## Screening crystals that contain sulfur by band gaps

The table below lists the band gaps of 9 crystals that contain sulfur, calculated with PBE0@PBE in GPAW. All calculations start from structures previously relaxed with LDA. Keep in mind that the mean atomic mass is taken from the formula and is not an output of the calculations.

| crystal | band gap (eV) | mean atomic mass (u) |
|---|---|---|
| MgS (zinc blende) | 5.35 | 28.18 |
| Be3CdSe3S (R3m) | 4.10 | 51.05 |
| SiSeS (Pc) | 3.74 | 46.37 |
| YInAg2S4 (I-4) | 3.23 | 68.46 |
| SiGeSe2S2 (P1) | 3.01 | 53.80 |
| K2PtSeS (Pmmm) | 2.79 | 76.86 |
| HfS2 (P4_2/nmc) | 2.17 | 80.87 |
| ZnCd2Te2S (Imm2) | 2.14 | 96.24 |
| IrSbS (Pmn2_1) | 1.79 | 115.35 |

On the whole, the higher the mean atomic mass, the smaller the band gap. The trend has exceptions. Be3CdSe3S has a higher mean atomic mass than SiSeS (51.05 u against 46.37 u), yet its band gap, 4.10 eV, is larger than that of SiSeS, 3.74 eV.